Listed below are 11 germanium-doped crystals with their substitution energy and change in volume per atom, as obtained from LDA calculations in CP2K.

| crystal | crystal structure | defect | substitution energy (eV) | change in volume (%) |
|---|---|---|---|---|
| Si | R-3 | Ge-doped, cell of 32 atoms | 0.19 | 0.4 |
| Ga3AlAs4 | Pmm2 | Ge-doped, cell of 32 atoms | 1.47 | 1.0 |
| GaSe | P-6m2 | Ge-doped, cell of 32 atoms | 1.59 | 0.4 |
| As4P | Cm | Ge-doped, cell of 30 atoms | 0.03 | -0.4 |
| Cu2HgSiSe4 | I-4 | Ge-doped, cell of 32 atoms | 0.35 | 0.8 |
| GaS | P6_3/mmc | Ge-doped, −2.25% biaxial strain in the (0001) plane, cell of 32 atoms | 1.89 | -0.2 |
| Al3AsPN | Imm2 | Ge-doped, cell of 30 atoms | 1.48 | 0.2 |
| ZnSiAsP | Cc | Ge-doped, cell of 32 atoms | 0.29 | 0.6 |
| GaIn2SbAs2 | P3m1 | Ge-doped, cell of 24 atoms | 0.54 | -0.7 |
| Al2SbAs | P-4m2 | Ge-doped, cell of 32 atoms | 1.46 | 0.1 |
| YAl2 | cubic Laves | Ge-doped, cell of 24 atoms | -0.19 | -0.4 |

Between substitution energy and change in volume per atom there is no evident correlation here. Of all entries, Ge-doped GaS has the highest substitution energy, 1.89 eV, and Ge-doped YAl2 the lowest substitution energy, -0.19 eV. Defect energies are for neutral defects, with atoms exchanged with the pure elements.